Ionisation energy, mean nearest-neighbour distance and surface energy of films that contain selenium

Here we look at 13 films that contain selenium. Their ionisation energy, mean nearest-neighbour distance and surface energy, given in the table, come from calculations with PBEsol carried out in Quantum ESPRESSO.

\begin{tabular}{lrrrrr}
\hline
crystal & crystal structure & film & ionisation energy (eV) & mean nearest-neighbour distance (Å) & surface energy (J/m²) \\
\hline
NaCuSe(100) & P4/nmm & 4.0 Å & 2.72 & 2.500 & 0.4 \\
Cs2Se(001) & Pnma & 21.4 Å & 2.91 & 3.474 & 0.2 \\
Pb3Te2Se(10-10) & P-3m1 & 3.9 Å & 4.08 & 2.898 & 0.5 \\
Pb3SeS2(110) & I4/mmm & 11.9 Å & 4.40 & 2.764 & 0.2 \\
PbSe(001) & rock salt & 15.3 Å & 4.44 & 2.933 & 0.3 \\
Cd5Te4Se(100) & I-4m2 & 9.1 Å & 5.31 & 2.723 & 0.3 \\
Zn5Te3Se2(11-20) & R3m & 4.2 Å & 5.51 & 2.466 & 0.3 \\
Zn5Te4Se(100) & I-4 & 4.7 Å & 5.53 & 2.495 & 0.5 \\
Zn4CdSe5(100) & I-4m2 & 8.1 Å & 5.62 & 2.418 & 0.4 \\
GaTlSe2(100) & I4/mcm & 8.0 Å & 5.76 & 2.622 & 0.2 \\
MgCdSe2(11-20) & R3m & 6.4 Å & 5.83 & 2.545 & 0.4 \\
Zn2Cd3Se2S3(11-20) & R3m & 4.1 Å & 5.90 & 2.356 & 0.3 \\
Zn4CdSeS4(11-20) & R3m & 3.9 Å & 6.01 & 2.277 & 0.4 \\
\hline
\end{tabular}

The ionisation energy ranges from 2.72 eV for NaCuSe(100) up to 6.01 eV for Zn4CdSeS4(11-20). Broadly speaking, the crystals with a higher ionisation energy are those with a smaller mean nearest-neighbour distance, though the link is a tendency rather than a rule. One exception is PbSe(001) compared with NaCuSe(100). Its ionisation energy of 4.44 eV exceeds the 2.72 eV of NaCuSe(100), while its mean nearest-neighbour distance of 2.933 Å is larger than the 2.500 Å of NaCuSe(100). Likewise, GaTlSe2(100) has a higher ionisation energy than Zn5Te3Se2(11-20) (5.76 eV versus 5.51 eV), but its mean nearest-neighbour distance is larger, with 2.622 Å for GaTlSe2(100) compared with 2.466 Å for Zn5Te3Se2(11-20). If we split the table, the 5 crystals that contain cadmium come to a mean ionisation energy of 5.73 eV, and the remaining ones to 4.42 eV.